# Maximum zone-centre phonon frequency without LO shift, volume per atom and minimum optical phonon frequency for a set of crystals that contain tin

The table lists the maximum zone-centre phonon frequency without LO shift, volume per atom and minimum optical phonon frequency of 9 crystals that contain tin, calculated with r2SCAN in VASP.

```
crystal,structure,"max. phonon at Γ, no LO shift (cm⁻¹)",volume per atom (Å³),min. optical phonon at Γ (cm⁻¹)
CsSnCl3,cubic perovskite,75,34.6,-71.0
PbSnS2,R-3m,229,25.6,-51.2
Sn2TeSe,R-3m,128,29.5,-49.7
CdSnSe2,P4/mmm,123,24.9,39.1
Rb2Sn2O3,R-3m,696,23.3,58.5
Si6SnPb,R3m,448,23.8,63.3
AgPd2Sn,P4/mmm,187,16.9,68.6
SrGaSnH,P3m1,1252,22.1,103.0
CePdSn,half-Heusler,143,24.9,109.3
```

- CsSnCl3 has the largest volume per atom (34.6 Å³) and AgPd2Sn the smallest (16.9 Å³).
- For most crystals in the table, a larger volume per atom corresponds to a lower minimum optical phonon frequency.
- The trend is broken by CePdSn and Rb2Sn2O3. With 24.9 Å³, CePdSn has a larger volume per atom than Rb2Sn2O3 with 23.3 Å³, but the minimum optical phonon frequency of CePdSn (109.3 cm⁻¹) is higher than that of Rb2Sn2O3 (58.5 cm⁻¹).

In the table of phonon frequencies, a negative value denotes an imaginary frequency. An imaginary frequency indicates that the structure is not stable in this form.